**Crystals of two elements: elastic constant C11 and minimum direct gap**

Each row gives one of 15 crystals of two elements. The columns hold the elastic constant C11 and minimum direct gap, as calculated with optB86b-vdW in VASP.

| crystal | structure | C11 (GPa) | minimum direct gap (eV) |
|---|---|---|---|
| WS2 | P6_3/mmc | 245 | 1.810 |
| MgO | rock salt | 301 | 4.790 |
| CdTe | zinc blende | 49 | 0.563 |
| AlP | zinc blende | 127 | 3.196 |
| GaAs | zinc blende | 102 | 0.232 |
| SiC | zinc blende | 384 | 4.567 |
| AlN | rock salt | 447 | 5.676 |
| AlN | zinc blende | 287 | 4.144 |
| AlSb | zinc blende | 78 | 1.369 |
| ScN | zinc blende | 175 | 2.390 |
| WTe2 | P6_3/mmc | 136 | 1.011 |
| ZnO | rock salt | 244 | 2.156 |
| AlAs | zinc blende | 105 | 1.859 |
| GaN | zinc blende | 262 | 1.673 |
| CdSe | zinc blende | 59 | 0.431 |

The elastic constant C11 ranges from 49 GPa for CdTe to 447 GPa for AlN (rock salt). A larger minimum direct gap usually goes with a higher elastic constant C11 here. This is a tendency, not a strict rule. AlP and GaN do not fit the tendency. The minimum direct gap is 3.196 eV for AlP and 1.673 eV for GaN. The elastic constant C11 is 127 GPa for AlP and 262 GPa for GaN, so the elastic constant C11 of AlP is lower. Along AlN (zinc blende) 287 GPa, AlP 127 GPa, AlAs 105 GPa, AlSb 78 GPa, only one element changes, each time to the next one down its group. The elastic constant C11 drops with each step. The 4 crystals that contain nitrogen have a mean elastic constant C11 of 293 GPa. The others have a mean of 166 GPa.